Crystals of space group P-43m: lattice parameter a and maximum zone-centre phonon frequency without LO shift

The table below lists the lattice parameter a and maximum zone-centre phonon frequency without LO shift of 11 crystals of space group P-43m, all calculated with SevenNet-0 in SevenNet.

```
crystal	a (Å)	max. phonon at Γ, no LO shift (cm⁻¹)
Be4Se3O	4.85	597.58
Be4Te3O	5.19	686.17
Y4ZnN4O	5.28	608.69
Si5Ge3	5.56	367.55
GePb4C3	5.65	385.20
Si3Ge4Sn	5.72	331.07
Y4ZnP4O	5.92	475.09
Y4ZnAs4O	6.10	438.67
CdNiAu3Se4	6.15	134.50
GaIn3Sb4	6.54	162.70
BaNa3LuSe4	6.78	204.04
```

Taken across the table, the crystals with the larger lattice parameter a mostly show the lower maximum zone-centre phonon frequency without LO shift. It does not hold for Y4ZnP4O against Si5Ge3: lattice parameter a 5.92 Å against 5.56 Å, but maximum zone-centre phonon frequency without LO shift 475.09 cm⁻¹ against 367.55 cm⁻¹, so the maximum zone-centre phonon frequency without LO shift of Y4ZnP4O is higher. The maximum zone-centre phonon frequency without LO shift drops steadily down the group in Y4ZnN4O 608.69 cm⁻¹, Y4ZnP4O 475.09 cm⁻¹, Y4ZnAs4O 438.67 cm⁻¹, the rest of the formula staying the same. Although the lattice parameter a of Y4ZnAs4O (6.10 Å) is close to that of CdNiAu3Se4 (6.15 Å), the maximum zone-centre phonon frequency without LO shift is quite different, 438.67 cm⁻¹ for Y4ZnAs4O and 134.50 cm⁻¹ for CdNiAu3Se4.